The table below lists the volume per atom and Debye temperature of 16 crystals of space group P3m1. All values were calculated with r2SCAN using the unnamed code.

```
crystal     volume per atom (Å³)  elastic Debye temperature (K)
Cd2HgSe2S                  27.88                         174.22
Zn2Cd2SeS3                 23.15                         255.16
CsScWMoO8                  19.95                         265.91
AlIn3P3N                   21.72                         343.32
Rb2KNb3O9                  13.47                         346.98
Al3SbAs2                   24.99                         360.64
Al2InAs2P                  23.80                         363.77
Ga3As2P                    21.89                         378.70
Cu2RhIr                    12.98                         385.56
ZrTa2SiC4                  13.64                         397.10
MgHfN2                     12.42                         451.66
TiNb2SiC4                  12.93                         498.59
WPN                        12.31                         556.20
Ta2WCN2                    10.69                         617.95
ZrTiVN3                    10.05                         786.17
Ti2NbCN2                   10.11                         849.01
```

In general, a larger volume per atom is accompanied by a lower Debye temperature, although the relation is not strict. An exception is provided by Al2InAs2P and CsScWMoO8. The volume per atom is larger for Al2InAs2P, at 23.80 Å³ compared with 19.95 Å³, yet the Debye temperature of Al2InAs2P is higher, at 363.77 K compared with 265.91 K. At one end of the range lies Ti2NbCN2, with a Debye temperature of 849.01 K, and at the other end lies Cd2HgSe2S, with a Debye temperature of 174.22 K. A mean Debye temperature of 711.26 K is obtained for the 3 crystals that contain titanium, as compared with 376.71 K for the others.